The table lists 7 crystals of space group I-42m that contain selenium. For each crystal it gives the lattice parameter a and density. All values were calculated with PBE in Quantum ESPRESSO.

| crystal | a (Å) | density (g/cm³) |
|---|---|---|
| ScZn2CuSe4 | 5.7202 | 4.782 |
| Cu2ZnSnSe4 | 5.7646 | 5.437 |
| Zn2InCuSe4 | 5.7968 | 5.316 |
| LiZn2InSe4 | 5.8373 | 4.711 |
| CdCu2SnSe4 | 5.9084 | 5.534 |
| Zn2InAuSe4 | 5.9119 | 6.072 |
| Rb3NbSe4 | 7.3783 | 2.949 |

In this table, the lattice parameter a and the density show no clear relation.